The table lists the minimum direct gap and electron affinity of 10 films that contain oxygen. All values were calculated with r2SCAN+D3(BJ) in VASP. These calculations use structures that were relaxed with PBE.

| crystal | crystal structure | film | minimum direct gap (eV) | electron affinity (eV) |
|---|---|---|---|---|
| Al2O3(0001) | R-3c | 17.5 Å | 5.582 | 1.31 |
| SiO2(100) | rutile | 12.7 Å | 5.349 | 3.69 |
| Lu2O3(0001) | P-3m1 | 17.3 Å | 4.589 | 2.35 |
| GeO2(0001) | – | 10 Å, O at the surface | 3.914 | 4.86 |
| CdSO4(100) | Pmn2_1 | 13.2 Å | 3.695 | 4.62 |
| MgO(11-20) | P6_3/mmc | 8.8 Å | 3.596 | 1.94 |
| TeO2(001) | P2_12_12_1 | 17.6 Å | 3.367 | 3.90 |
| SnSiO4(100) | I-4 | 5.3 Å | 3.129 | 5.07 |
| CdSnO3(001) | Pnma | 8.3 Å | 1.103 | 5.80 |
| ZnO(110) | rock salt | 10.7 Å | 0.379 | 4.92 |

The range of the minimum direct gap runs from 0.379 eV for ZnO(110) to 5.582 eV for Al2O3(0001). Look at the minimum direct gap and the electron affinity side by side. Where the minimum direct gap is larger, the electron affinity is mostly smaller. One exception is SiO2(100) against MgO(11-20). SiO2(100) has the larger minimum direct gap (5.349 eV against 3.596 eV). Yet its electron affinity is larger: 3.69 eV against 1.94 eV. We see the same break with GeO2(0001) and TeO2(001). For GeO2(0001), the minimum direct gap is 3.914 eV. For TeO2(001), it is 3.367 eV. So GeO2(0001) has the larger minimum direct gap of the two. Still, its electron affinity is larger: 4.86 eV for GeO2(0001) and 3.90 eV for TeO2(001).